The following table contains calculated defect formation energy and outward shift of the neighbours for 9 point defects in crystals that contain oxygen. The calculations were done with MACE-MPA-0+D3(BJ) in MACE.

```
crystal    crystal structure                                                                defect  defect formation energy (eV)  mean outward shift of neighbours (Å)
BaTiO3                  P4mm                                          Ba vacancy, cell of 29 atoms                           8.9                                  0.05
BaSrTi2O6               Pmm2                                   Sr-on-Ti antisite, cell of 30 atoms                           7.5                                  0.24
Zr3HfO8                 Pmm2                             O vacancy (site 5 of 6), cell of 23 atoms                           5.8                                  0.06
Al2O3                   C2/m                            Al vacancy (6-fold site), cell of 29 atoms                           4.9                                  0.20
K2CaC2O6                R-3m                                           K vacancy, cell of 32 atoms                           3.5                                  0.13
Si3GeO8                 Immm                     Ge-on-Si antisite (site 2 of 2), cell of 48 atoms                           3.2                                  0.07
Li2TaNbO6                 R3                     Nb-on-Li antisite (site 2 of 2), cell of 40 atoms                           2.4                                  0.03
TiO2                P4_2/mnm  O vacancy, −1.2% biaxial strain in the (001) plane, cell of 23 atoms                           0.1                                  0.28
HfTi3O8                 C222                     Hf-on-Ti antisite (site 2 of 2), cell of 36 atoms                          −1.4                                  0.08
```

The smallest outward shift of the neighbours in this set is that of the Nb-on-Li antisite in Li2TaNbO6 (0.03 Å), and the largest is that of the O vacancy in TiO2 (0.28 Å). In this table I see no clear relation between the defect formation energy and the outward shift of the neighbours. The defects are neutral, and their energies are for atoms exchanged with the pure elements.